Calculated densities of states near the Fermi level of crystals of four elements

This page gathers densities of states near the Fermi level for 15 crystals of four elements. None of these numbers are measured. They come from RPBE calculations run in SIESTA. The geometries come from an earlier relaxation with PBEsol. The mean atomic mass in the table is not a calculated result. It follows directly from the formula.

```
crystal             DOS within 0.2 eV of the Fermi level (states/eV per atom)  mean atomic mass (u)
CdSnSbI (Pmmn)                                                          0.376                119.94
MnFe3Pd2Pt2 (Pmmm)                                                      0.947                103.18
La2CuAgSi2 (P-6m2)                                                      0.608                 84.23
Hf2NbCN2 (P-3m1)                                                        0.306                 81.65
TiTa3NbC5 (R3m)                                                         0.289                 74.37
Zn4TeSe2S (C2/m)                                                        0.119                 72.39
KLaIrO4 (I4mm)                                                          0.528                 62.03
TaNbV2Si4 (Pmmm)                                                        0.581                 61.01
ScTiBi2O6 (R3)                                                          0.233                 60.68
Si3Ge2PbC2 (Cm)                                                         0.237                 57.59
Sr2TiBiO6 (Fm-3m)                                                       0.198                 52.81
Sr2NiMoS6 (Fm-3m)                                                       0.686                 52.22
BaCaNb2O6 (Imm2)                                                        0.261                 45.92
FeCoNi2B2 (Fmm2)                                                        0.881                 42.30
Ca2MnNiO6 (P4/mmm)                                                      0.692                 28.98
```

MnFe3Pd2Pt2 comes out on top in density of states near the Fermi level, at 0.947 states/eV per atom, while Zn4TeSe2S sits at the bottom with 0.119 states/eV per atom. We do not see any clear link between density of states near the Fermi level and mean atomic mass for these crystals. The 3 crystals that contain nickel have a mean density of states near the Fermi level of 0.753 states/eV per atom. For the others the mean is 0.390 states/eV per atom.

Whether all of these crystals can be made is not something these calculations answer. Some of them exist only on paper so far.